For 10 crystals that contain platinum we tabulate the density of states near the Fermi level, mean nearest-neighbour distance and minimum optical phonon frequency. These are computed results, obtained with PBE using Quantum ESPRESSO 7.5. We include the mean atomic mass for comparison, but it is derived from the formula rather than from the calculations.

```
crystal                DOS within 0.2 eV of the Fermi level (states/eV per atom)  mean nearest-neighbour distance (Å)  min. optical phonon at Γ (cm⁻¹)  mean atomic mass (u)
PtBi (NiAs type)                                                            0.49                               2.8497                            65.77                 202.0
InPt3 (Cu3Au type)                                                          0.78                               2.8630                            94.38                 175.0
CuPt3 (Pmmm)                                                                1.39                               2.7088                            66.27                 162.2
NiPt3 (Cu3Au type)                                                          1.64                               2.7390                           116.39                 161.0
FePt3 (Cu3Au type)                                                          1.04                               2.7663                           102.45                 160.3
AlPt3 (Cu3Au type)                                                          0.70                               2.7682                            95.08                 153.1
LiPt3 (Cu3Au type)                                                          0.62                               2.7394                           114.14                 148.0
Ag3Pt (Cu3Au type)                                                          0.29                               2.8918                           107.43                 129.7
MnPtSb (half-Heusler)                                                       0.31                               2.6979                           158.59                 123.9
Cu3Pt (Cu3Au type)                                                          0.45                               2.6322                           134.50                  96.4
```

As a general trend, a crystal with a higher mean atomic mass tends to have a lower minimum optical phonon frequency. The trend does not hold for NiPt3 and AlPt3. Although the mean atomic mass of NiPt3 is higher (161.0 u against 153.1 u), its minimum optical phonon frequency of 116.39 cm⁻¹ is higher than the 95.08 cm⁻¹ of AlPt3. The mean atomic mass hardly separates CuPt3 (162.2 u) from NiPt3 (161.0 u). The minimum optical phonon frequency, by contrast, does: 66.27 cm⁻¹ against 116.39 cm⁻¹. Of the crystals listed, MnPtSb has the highest minimum optical phonon frequency (158.59 cm⁻¹) and PtBi the lowest (65.77 cm⁻¹).